## On the density, band gap and volume per atom of crystals of space group C2/m that contain oxygen

The table lists the density, band gap and volume per atom of 14 crystals of space group C2/m that contain oxygen, calculated with PBEsol in VASP.

| crystal | density (g/cm³) | band gap (eV) | volume per atom (Å³) |
|---|---|---|---|
| Li2HfO3 | 6.664 | 4.6 | 9.98 |
| TiRuSb2O6 | 6.547 | 0.0 | 12.39 |
| HfTi2RuO8 | 6.399 | 0.0 | 10.88 |
| KTaO3 | 5.666 | 3.6 | 15.71 |
| Zr3Ti2O10 | 5.652 | 2.3 | 10.37 |
| LaAl2Cu3O6 | 5.499 | 2.0 | 12.07 |
| V3RuO8 | 5.433 | 0.0 | 9.73 |
| LaAlO3 | 5.057 | 3.0 | 14.05 |
| Sn2SO5 | 4.968 | 2.4 | 14.60 |
| Ca2YRuO6 | 4.769 | 0.0 | 12.75 |
| Sc2AlFeO6 | 4.404 | 0.0 | 10.13 |
| Ti3SiO8 | 4.274 | 1.4 | 9.70 |
| NbVO5 | 4.136 | 1.0 | 12.84 |
| TiSiO4 | 3.877 | 2.6 | 9.99 |

For the crystals that contain ruthenium, 4 in all, the mean band gap came to 0.0 eV. The others averaged 2.3 eV. The values showed no evident connection between band gap and volume per atom.